### Calculated distance to the site's neighbours and change in volume per atom of point defects in crystals that contain aluminium

We calculate the distance to the site's neighbours and change in volume per atom of 9 point defects in crystals that contain aluminium with PET-OMat-S, using UPET, and collect the values in the table below.

```
crystal,crystal structure,defect,mean distance to neighbours (Å),change in volume (%)
Ti3AlCu6,Amm2,16.7% Co,2.783,-1.9
AlN,rock salt,3.7% C,2.015,1.4
Al2PN,P3m1,"25% Sn, −2% biaxial strain in the (0001) plane",2.626,5.6
AlGa2As3,Cm,16.7% S,2.490,0.5
Al2CuIr,Cmme,"Fe-doped, cell of 32 atoms",2.698,-0.3
InAlN2,Cm,"Sb-doped, cell of 36 atoms",2.484,6.2
Al2GaN3,P3m1,"S-doped, cell of 24 atoms",2.222,5.0
TiAl,Pmmm,16.7% Zn,2.859,-0.8
Al2Cu,antifluorite,25% Ge,2.514,0.8
```

Crystals with a larger distance to the site's neighbours mostly have a smaller change in volume per atom. Al2PN with 25% Sn departs from this tendency: its distance to the site's neighbours is larger than that of AlN with 3.7% C (2.626 Å against 2.015 Å), yet its change in volume per atom is larger (5.6 % against 1.4 %). Sb-doped InAlN2 has the largest change in volume per atom in the table, at 6.2 %, and Ti3AlCu6 with 16.7% Co the smallest, at -1.9 %. Among the 4 crystals that contain nitrogen, the mean change in volume per atom is 4.5 %, against -0.3 % for all other entries. For AlGa2As3 with 16.7% S and Sb-doped InAlN2, the change in volume per atom differs clearly (0.5 % and 6.2 %), although the distance to the site's neighbours is nearly the same (2.490 Å and 2.484 Å).